Computed c/a ratio, volume per atom and shortest interatomic distance for crystals with the hcp structure

For 10 crystals with the hcp structure, the table gives the c/a ratio, volume per atom and shortest interatomic distance. The calculations used r2SCAN as implemented in the unnamed code.

```
crystal   c/a  volume per atom (Å³)  shortest distance (Å)
Cd       1.96                 22.04                   2.96
Ti       1.58                 17.30                   2.87
Hf       1.58                 22.35                   3.13
Mg       1.63                 22.59                   3.17
Y        1.55                 33.46                   3.56
Os       1.58                 14.02                   2.68
Sc       1.56                 24.92                   3.23
Ru       1.57                 13.49                   2.64
Tl       1.59                 30.05                   3.44
Be       1.57                  7.91                   2.21
```

The volume per atom is largest for Y and smallest for Be. Sorted by volume per atom, the crystals fall in exactly the same order as sorted by shortest interatomic distance.